## Maximum gap near the Fermi level and maximum shift of a host atom in a set of oxygen vacancies

Here we have 12 oxygen vacancies, and for each of them the maximum gap near the Fermi level and maximum shift of a host atom as calculated with r2SCAN. The calculations were run in the unnamed code.

| crystal | crystal structure | defect | max. gap near the Fermi level (eV) | max. shift of a host atom (Å) |
|---|---|---|---|---|
| TaAlO4 | Pbcn | O vacancy (next to 2 Al and 1 Ta), cell of 47 atoms | 2.6 | 0.11 |
| HfO2 | P2_1/c | O vacancy (3-fold site), cell of 23 atoms | 3.0 | 0.07 |
| Sc2AsPO8 | I-4m2 | O vacancy (next to 1 P), cell of 47 atoms | 3.4 | 0.14 |
| Ba2CoO4 | Pnma | O vacancy (5-fold site), cell of 27 atoms | 0.8 | 0.51 |
| AlGaO3 | Cm | O vacancy (next to 1 Al and 3 Ga), cell of 29 atoms | 3.3 | 0.37 |
| Si2GeO6 | C2 | O vacancy (site 3 of 3), cell of 53 atoms | 5.1 | 0.51 |
| TiO2 | C222_1 | O vacancy (site 1 of 3), cell of 35 atoms | 2.8 | 0.22 |
| MgZnO2 | R3m | O vacancy (next to 1 Mg and 3 Zn), cell of 27 atoms | 2.6 | 0.21 |
| PbTiO3 | P2_1/m | O vacancy (1-fold site), cell of 29 atoms | 1.9 | 0.31 |
| LuScSi2O7 | C2 | O vacancy (site 1 of 4), cell of 32 atoms | 3.1 | 0.46 |
| Ca3SiO5 | R3m | O vacancy (site 5 of 9), cell of 26 atoms | 3.0 | 0.22 |
| Os3Sn15O14 | Cm | O vacancy (site 6 of 10), cell of 31 atoms | 1.7 | 0.33 |

Knowing the maximum gap near the Fermi level of a crystal in this table tells us little about its maximum shift of a host atom. The 3 crystals that contain silicon have a mean maximum shift of a host atom of 0.40 Å, the others one of 0.25 Å.